# Crystals with the wurtzite structure: band gaps

The band gaps given here for 8 crystals with the wurtzite structure are computed values. They come from PW91 calculations carried out with FLEUR. The atomic positions and cell shapes were taken from a prior PBE relaxation. Unlike the other columns, the mean atomic mass is not computed. It is fixed by the composition.

```
crystal	mean atomic mass (u)	band gap (eV)
GaP	50.35	1.3
BP	20.89	1.1
InP	72.90	0.5
AlP	28.98	2.0
InSb	118.29	0.0
InAs	94.87	0.0
CdSb	117.09	0.0
NbAs	83.91	0.0
```

For BP 1.1 eV, AlP 2.0 eV, GaP 1.3 eV, InP 0.5 eV, the band gap is not monotonic. The only change along the series is one element descending its group. In this table, the mean atomic mass mostly falls as the band gap rises. A few crystals may depart from this.

Compare GaP with BP. The band gap is 1.3 eV for GaP and 1.1 eV for BP. The mean atomic mass, however, is 50.35 u for GaP and 20.89 u for BP, so that of GaP is higher. Averaged over the 4 crystals that contain phosphorus, the band gap is 1.2 eV. Averaged over the rest, it is 0.0 eV.